Calculated mean nearest-neighbour distance, minimum optical phonon frequency and maximum zone-centre phonon frequency without LO shift of crystals that contain phosphorus

This entry records calculated mean nearest-neighbour distance, minimum optical phonon frequency and maximum zone-centre phonon frequency without LO shift for 12 crystals that contain phosphorus. All values were obtained with MACE-MPA-0+D3(BJ) as implemented in MACE.

```
crystal	structure	mean nearest-neighbour distance (Å)	min. optical phonon at Γ (cm⁻¹)	max. phonon at Γ, no LO shift (cm⁻¹)
InAgP2O6	C2	1.726	-57	966.60
NaSbP2Se6	C2	2.343	15	433.59
In7BAs2P6	Pm	2.428	37	519.06
AlGa2P3	P3m1	2.356	48	448.06
Al6GaP7	R3m	2.355	50	462.20
GePTe3	R-3	2.614	54	262.01
Ga2SbP	P-4m2	2.450	72	334.59
Ga5AsP4	Cm	2.367	77	370.21
GaBSbP	P3m1	2.156	81	447.34
Li2TaPO6	R-3	1.796	85	878.23
Al2SbP	P-4m2	2.450	100	380.23
CaMg2BiP	P3m1	2.728	103	303.96
```

The mean nearest-neighbour distance and the maximum zone-centre phonon frequency without LO shift tend to move in opposite directions: where the mean nearest-neighbour distance is larger, the maximum zone-centre phonon frequency without LO shift is mostly lower. The tendency does not hold for In7BAs2P6 and NaSbP2Se6. Although the mean nearest-neighbour distance of In7BAs2P6 is larger (2.428 Å, compared with 2.343 Å), its maximum zone-centre phonon frequency without LO shift of 519.06 cm⁻¹ is higher than the 433.59 cm⁻¹ of NaSbP2Se6.

Where a phonon frequency appears with a minus sign in the table, it represents an imaginary mode. The structure in question is therefore not stable in this arrangement. Whether each of these crystals can be made is not settled by such calculations, and several exist only on paper.